For 10 crystals of three elements, the elastic constant C13, formation energy and elastic constant C11 were calculated with MACE-MPA-0 using MACE, and the values are given below.

```
crystal           C13 (GPa)  formation energy (eV/atom)  C11 (GPa)
Ta2NbN3 (P-6m2)       233.9                      −1.098     675.31
ZnAlPt6 (P4/mmm)      185.6                      −0.515     331.50
TaCrN (P4/nmm)        167.8                      −0.809     502.02
PdPt3Si4 (I4mm)       132.2                      −0.585     264.99
Be4CdAu3 (R3)         121.9                      −0.022     198.41
Al3Ni2Cu (P4mm)       118.5                      −0.420     146.51
MgZrN2 (P3m1)          66.5                      −1.305     279.86
Ca3AlN3 (P4/mmm)       44.6                      −0.829     154.90
Mg3Te2Se (I-4m2)       33.8                      −1.006      63.75
SrSi2Sn2 (P-3m1)       29.4                      −0.057      57.23
```

A tendency is seen for the elastic constant C11 to rise with the elastic constant C13: a higher elastic constant C13 mostly goes with a higher elastic constant C11. An exception is found in Be4CdAu3 and MgZrN2: the elastic constant C13 of Be4CdAu3 is higher (121.9 GPa against 66.5 GPa), yet its elastic constant C11 is lower (198.41 GPa against 279.86 GPa). The elastic constant C11 ranges from 57.23 GPa for SrSi2Sn2 to 675.31 GPa for Ta2NbN3.